# Density, minimum optical phonon frequency and maximum zone-centre phonon frequency without LO shift of crystals that contain tungsten

The table lists density, minimum optical phonon frequency and maximum zone-centre phonon frequency without LO shift for 9 crystals that contain tungsten, calculated with PET-OMat-S in UPET 0.3.1.

| crystal | density (g/cm³) | min. optical phonon at Γ (cm⁻¹) | max. phonon at Γ, no LO shift (cm⁻¹) |
|---|---|---|---|
| VWCN (P2/m) | 11.3 | 152.3 | 795.11 |
| IrRuWMo (Pmmm) | 15.9 | 99.3 | 192.13 |
| TaWB4 (P-6m2) | 11.9 | 87.7 | 895.62 |
| Ta2WMo3 (P4/mmm) | 13.9 | 79.9 | 243.75 |
| Nb2W2Mo3 (R3m) | 11.7 | 28.8 | 213.37 |
| TiNi3Cu3W (Pmm2) | 9.8 | -100.1 | 261.37 |
| WSi2 (P6/mmm) | 9.4 | -146.7 | 374.55 |
| WGeO4 (P4/mmm) | 8.7 | -171.2 | 582.96 |
| TiWO5 (I4mm) | 4.1 | -178.9 | 976.70 |

Of all the entries, VWCN reaches the highest minimum optical phonon frequency and TiWO5 the lowest, with 152.3 cm⁻¹ and -178.9 cm⁻¹ respectively. In most pairs of crystals, the one with the higher density also has the higher minimum optical phonon frequency. The comparison of Ta2WMo3 with VWCN runs against the tendency: the density of Ta2WMo3 is higher (13.9 g/cm³ against 11.3 g/cm³), whereas its minimum optical phonon frequency is lower (79.9 cm⁻¹ against 152.3 cm⁻¹). The mean minimum optical phonon frequency is 69.3 cm⁻¹ for the 3 crystals that contain molybdenum and -59.5 cm⁻¹ for all other entries.

Some frequencies in this phonon table are listed as negative. These are imaginary frequencies, and they indicate that the structure is not stable in the form given here.